### Gap between filled and empty levels and substitution energy of point defects in crystals that contain niobium

Unnamed-code calculations with PBEsol gave the gap between filled and empty levels and substitution energy of the 7 point defects in crystals that contain niobium tabulated below.

```
crystal,crystal structure,defect,gap between filled and empty levels (eV),substitution energy (eV)
LiNbO3,R-3,"P-doped, cell of 40 atoms",0.62,6.580
TaNbAl2O8,Cm,"Ge-doped, cell of 36 atoms",0.02,5.357
TaNbO5,P2/m,"V-doped, cell of 28 atoms",1.48,2.532
KNbO3,Amm2,"W-doped, cell of 30 atoms",0.00,1.750
MgTaNbO6,P-42_1m,"W-doped, cell of 36 atoms",0.00,2.512
Nb2O5,C2/c,"V-doped, cell of 28 atoms",2.24,1.598
LiNbO2,P6_3/mmc,"V-doped, cell of 32 atoms",1.36,0.319
```

Across these crystals, gap between filled and empty levels and substitution energy vary without a clear connection. P-doped LiNbO3 has the highest substitution energy in the table (6.580 eV), V-doped LiNbO2 the lowest substitution energy (0.319 eV). All defects are neutral. Their energies are for atoms exchanged with the pure elements.